Crystals of three elements compared by minimum direct gap, elastic constant C11 and longitudinal speed of sound

We calculated the minimum direct gap, elastic constant C11 and longitudinal speed of sound of 9 crystals of three elements. The method was LDA, and the runs were done in Quantum ESPRESSO.

<table>
<tr><th>crystal</th><th>structure</th><th>minimum direct gap (eV)</th><th>C11 (GPa)</th><th>longitudinal speed of sound (km/s)</th></tr>
<tr><td>ZrCO4</td><td>I4_1/amd</td><td>4.58</td><td>438</td><td>8.9</td></tr>
<tr><td>InBN2</td><td>P-4m2</td><td>0.91</td><td>422</td><td>7.7</td></tr>
<tr><td>ScInO3</td><td>R3c</td><td>2.96</td><td>308</td><td>7.0</td></tr>
<tr><td>BaTiO3</td><td>R3m</td><td>2.35</td><td>302</td><td>6.2</td></tr>
<tr><td>TiNiGe</td><td>half-Heusler</td><td>1.35</td><td>284</td><td>6.5</td></tr>
<tr><td>Zn4WO7</td><td>F-43m</td><td>2.79</td><td>198</td><td>6.0</td></tr>
<tr><td>Al4AsP3</td><td>R3m</td><td>2.12</td><td>156</td><td>7.3</td></tr>
<tr><td>AgBiF4</td><td>R-3m</td><td>2.17</td><td>148</td><td>3.9</td></tr>
<tr><td>MgZn2Se3</td><td>P3m1</td><td>1.46</td><td>103</td><td>4.5</td></tr>
</table>

The longitudinal speed of sound and the elastic constant C11 tend to move together. A higher longitudinal speed of sound usually comes with a higher elastic constant C11. There can be exceptions. Compare Al4AsP3 with BaTiO3. The longitudinal speed of sound is 7.3 km/s for Al4AsP3 and 6.2 km/s for BaTiO3. The elastic constant C11 is 156 GPa for Al4AsP3 and 302 GPa for BaTiO3. So here the trend breaks, since the elastic constant C11 of Al4AsP3 is lower. ZrCO4 has the highest longitudinal speed of sound here, 8.9 km/s. AgBiF4 has the lowest, 3.9 km/s.